A table of Poisson's ratio, formation energy, band gap and longitudinal speed of sound for crystals of three elements

The table lists the calculated Poisson's ratio, formation energy, band gap and longitudinal speed of sound of 14 crystals of three elements, obtained at the PBE level with VASP.

```
crystal           Poisson's ratio  formation energy (eV/atom)  band gap (eV)  longitudinal speed of sound (km/s)
Hg4Te3Se (P3m1)            0.3428                      -0.157            0.0                                 2.6
CuAgBr2 (P3m1)             0.4040                      -0.358            0.4                                 2.9
GaCd3C (Pm-3m)             0.4065                       0.738            0.0                                 3.3
Li4Mg3Bi (Im-3m)           0.2245                      -0.205            0.0                                 4.1
ZrTaGe2 (Pmmm)             0.3062                      -0.306            0.0                                 4.7
Al3SbAs2 (Imm2)            0.2543                      -0.361            1.1                                 5.3
Al4SbAs3 (Amm2)            0.2537                      -0.377            0.7                                 5.4
Co3IrSi4 (R3)              0.3126                      -0.588            0.0                                 6.4
NiRuSi2 (P4/mmm)           0.3533                      -0.445            0.0                                 6.4
ScRu3C (Pm-3m)             0.2532                      -0.295            0.0                                 7.0
Zr3HfN4 (Pm-3m)            0.2534                      -1.756            0.0                                 7.2
CeZr3O8 (Pm-3m)            0.3149                      -3.376            2.0                                 7.3
TaVN2 (Pmm2)               0.2044                      -1.116            0.0                                 7.6
ScGaO3 (R32)               0.3148                      -2.629            3.6                                 7.7
```

No crystal in the table exceeded the longitudinal speed of sound of ScGaO3, which came to 7.7 km/s, and none fell below the 2.6 km/s of Hg4Te3Se. Broadly, the crystals with the higher formation energies were those with the lower longitudinal speeds of sound. Not every pair followed this tendency. ScRu3C had the higher formation energy (-0.295 eV/atom against -0.361 eV/atom for Al3SbAs2), yet its longitudinal speed of sound was higher: 7.0 km/s against 5.3 km/s. Similar formation energies did not mean similar longitudinal speeds of sound: CuAgBr2 and Al3SbAs2 had -0.358 eV/atom and -0.361 eV/atom, but 2.9 km/s and 5.3 km/s.